The following table contains 11 crystals of space group P-6m2. For each, the density, elastic constant C11, elastic constant C33 and elastic constant C44 were computed with PET-MAD-S 1.6 in UPET.

```
crystal    density (g/cm³)  C11 (GPa)  C33 (GPa)  C44 (GPa)
Ta4NbN5             13.679      547.6      707.8      208.0
HfNb5N6              9.292      492.3      580.9      170.5
ZrHfCN               9.960      431.2      486.9      108.0
HfMo2N3             10.732      430.1      598.2      223.4
Ga2CuGeN4            6.322      359.9      265.7       70.2
La2TiMoN4            7.696      309.4      439.4       96.3
Al6CuIr              5.660      151.4      220.6       30.5
Ba2Ag2CS             6.126       80.4       26.7       13.8
K2ZnCdBi2            5.376       67.9       20.1       11.7
MgSnSe2              4.271       55.3       99.8       18.9
Al2In3Ag3            7.427       50.6      115.7        8.5
```

At the two ends of the range in density are MgSnSe2, with 4.271 g/cm³, and Ta4NbN5, with 13.679 g/cm³. In general, the density is higher where the elastic constant C33 is higher, with some exceptions.

One departure from the trend concerns HfNb5N6 and ZrHfCN. With an elastic constant C33 of 580.9 GPa, HfNb5N6 lies above ZrHfCN at 486.9 GPa, but its density, 9.292 g/cm³, is lower than that of ZrHfCN, 9.960 g/cm³. The mean density is 9.614 g/cm³ for the 6 crystals that contain nitrogen and 5.772 g/cm³ for all other crystals in the table.